## Crystals that contain calcium: calculated mean nearest-neighbour distance and density

The mean nearest-neighbour distance and density of 12 crystals that contain calcium are tabulated below. I obtained them from calculations with SevenNet-l3i5+D3(BJ), carried out in SevenNet 0.13.0. The mean atomic mass in the table is not a calculated result. It follows directly from the chemical formula.

<table>
<tr><th>crystal</th><th>structure</th><th>mean nearest-neighbour distance (Å)</th><th>density (g/cm³)</th><th>mean atomic mass (u)</th></tr>
<tr><td>CaZrO3</td><td>I4/mcm</td><td>2.17</td><td>4.45</td><td>36</td></tr>
<tr><td>Sr2Ca2BiSbO</td><td>I4mm</td><td>2.77</td><td>5.17</td><td>86</td></tr>
<tr><td>Ca2Ti2MnO8</td><td>C2/m</td><td>1.97</td><td>3.79</td><td>28</td></tr>
<tr><td>Ba3CaZr4O12</td><td>P-42m</td><td>2.23</td><td>5.70</td><td>50</td></tr>
<tr><td>BaCaTi2O6</td><td>Amm2</td><td>2.04</td><td>4.97</td><td>37</td></tr>
<tr><td>CaPb2I6</td><td>P3m1</td><td>3.20</td><td>5.46</td><td>135</td></tr>
<tr><td>Ba7CaSn8O24</td><td>Pm-3m</td><td>2.24</td><td>6.79</td><td>58</td></tr>
<tr><td>Rb2CaH2Cl2</td><td>P4/mmm</td><td>2.69</td><td>2.34</td><td>41</td></tr>
<tr><td>CaCl2</td><td>fluorite</td><td>2.89</td><td>2.49</td><td>37</td></tr>
<tr><td>Cs2CaH2Cl2</td><td>P4/mmm</td><td>2.77</td><td>2.79</td><td>54</td></tr>
<tr><td>NaCaHfNbO6</td><td>F-43m</td><td>2.17</td><td>5.42</td><td>43</td></tr>
<tr><td>CaMg2Sb2</td><td>P-3m1</td><td>2.91</td><td>4.01</td><td>66</td></tr>
</table>

Mean atomic mass and mean nearest-neighbour distance broadly move together. Most crystals with a higher mean atomic mass also have a larger mean nearest-neighbour distance. An example against the trend: Ba7CaSn8O24 has a higher mean atomic mass than CaCl2, 58 u compared with 37 u, and still a smaller mean nearest-neighbour distance, 2.24 Å compared with 2.89 Å. CaPb2I6 has the largest mean nearest-neighbour distance in the table, at 3.20 Å, and Ca2Ti2MnO8 the smallest mean nearest-neighbour distance, at 1.97 Å.